The table gives the density and formation energy calculated for 10 crystals of three elements. The calculations were performed with SIESTA at the PBEsol level.

```
crystal   structure  density (g/cm³)  formation energy (eV/atom)
AlCu2Ru       F-43m             8.44                       −0.14
AlCoCu         Imma             6.71                        0.08
Al2RuN3        Pmmn             6.14                       −0.87
MgCd3O4       P-4m2             5.82                       −1.47
CuAgI2         P3m1             5.81                       −0.28
In4Sb3P          Cm             5.45                       −0.09
AlGaO3          R3c             5.24                       −2.52
W2MoSe9        Cmmm             5.07                        0.23
GaSb3As4        R3m             5.01                        0.11
W2MoS9         Cmmm             3.84                       −0.20
```

Of all entries, AlCu2Ru shows the highest density (8.44 g/cm³) and W2MoS9 the lowest (3.84 g/cm³). No clear relation between the density and the formation energy is apparent in this table. The density of MgCd3O4 and CuAgI2 is almost the same (5.82 g/cm³ and 5.81 g/cm³), but their formation energy differs clearly (−1.47 eV/atom and −0.28 eV/atom). The 3 crystals that contain copper have a mean density of 6.99 g/cm³, compared with 5.22 g/cm³ for the others.